## Minimum direct gaps in a set of crystals that contain mercury

For this part of the report we calculated the minimum direct gaps of 15 crystals that contain mercury using HSE06 in VASP 6.6.1, and the results are collected in the table. The geometries were relaxed first, using r2SCAN, and then kept fixed for these calculations. The mean atomic mass column is simply worked out from each formula.

| crystal | mean atomic mass (u) | minimum direct gap (eV) |
|---|---|---|
| Cu2HgSiS4 (Pmn2_1) | 60.5 | 1.67 |
| ZnHgS2 (P6_3mc) | 82.5 | 1.43 |
| Mg3Hg2O5 (Immm) | 55.4 | 1.11 |
| Cd4HgSe5 (I-4m2) | 104.5 | 1.11 |
| Cu2HgSiTe4 (Pmn2_1) | 108.3 | 0.95 |
| CdHg2SeS2 (Cmc2_1) | 109.4 | 0.85 |
| Cd2HgTe3 (P3m1) | 134.7 | 0.84 |
| Cd5Hg3Te8 (Pm) | 136.5 | 0.73 |
| HgS (P4_2/mnm) | 116.3 | 0.53 |
| ZnHg2Te3 (Imm2) | 141.6 | 0.50 |
| HgS (R3m) | 116.3 | 0.45 |
| HgS (wurtzite) | 116.3 | 0.45 |
| Cu2HgSnSe4 (I-42m) | 95.3 | 0.32 |
| Au2HgSnTe2S2 (Fmm2) | 129.1 | 0.23 |
| CdHg2Te2Se (P3m1) | 141.3 | 0.20 |

Crystals with a higher mean atomic mass mostly have a smaller minimum direct gap. This does not hold for Cd2HgTe3 and Cu2HgSnSe4, though: the mean atomic mass of Cd2HgTe3 is higher (134.7 u compared with 95.3 u), yet its minimum direct gap is larger than that of Cu2HgSnSe4 (0.84 eV compared with 0.32 eV). The same thing happens with ZnHg2Te3 and Au2HgSnTe2S2. Even though ZnHg2Te3 has the higher mean atomic mass, at 141.6 u versus 129.1 u, its minimum direct gap is larger: 0.50 eV for ZnHg2Te3 and 0.23 eV for Au2HgSnTe2S2.